**A survey of density, minimum optical phonon frequency and volume per atom in crystals that contain bromine**

Below, 19 crystals that contain bromine are compared by their density, minimum optical phonon frequency and volume per atom, each calculated with PET-MAD-S 1.6 as implemented in UPET 0.3.1.

```
crystal                density (g/cm³)  min. optical phonon at Γ (cm⁻¹)  volume per atom (Å³)
SrCaPBr (P4/mmm)                  3.47                               74                 28.53
La2Br3F3 (P-6)                    5.42                               66                 21.99
Na4Br3Cl (Pm-3m)                  3.01                               57                 25.29
GaCuAsBr (I2_12_12_1)             5.06                               49                 23.63
Cs5RbBr6 (P2/m)                   4.29                               34                 39.63
Cs2HBr (P4/mmm)                   4.13                               31                 34.83
Rb2LiRhBr6 (P-3m1)                4.21                               24                 29.95
CsTiTlBr6 (P3m1)                  4.75                               20                 33.56
Tl2BrCl (P4/mmm)                  7.20                               14                 30.23
Cs3RbLi2In2Br12 (R3m)             4.28                              -26                 32.68
CsSnBrCl2 (P4/mmm)                3.69                              -43                 36.19
RbPbIBrCl (Pmmm)                  4.19                              -48                 42.39
Na2AuBr2Cl (P3m1)                 4.92                              -55                 24.65
Mg2MoBrN2 (P-6m2)                 5.13                              -57                 13.62
Cs4SnPBr3 (P-6m2)                 3.35                              -69                 50.71
KAgBr2 (P4/mmm)                   4.77                              -76                 26.70
AlSbP2Br2 (P2/m)                  4.26                              -82                 24.06
KLiPdBr4 (Pmmm)                   3.77                             -154                 29.67
Rb2Sn2H5Br (P4/mmm)               3.75                            -1203                 21.84
```

The minimum optical phonon frequency spans from -1203 cm⁻¹ for Rb2Sn2H5Br up to 74 cm⁻¹ for SrCaPBr. Knowing the minimum optical phonon frequency of a crystal here tells us little about its volume per atom. Splitting the table helps here: the 3 crystals that contain tin average -438 cm⁻¹ in minimum optical phonon frequency, the remaining ones -8 cm⁻¹. Where the table lists a negative phonon frequency, this marks an imaginary mode, which means the structure in this form is not stable.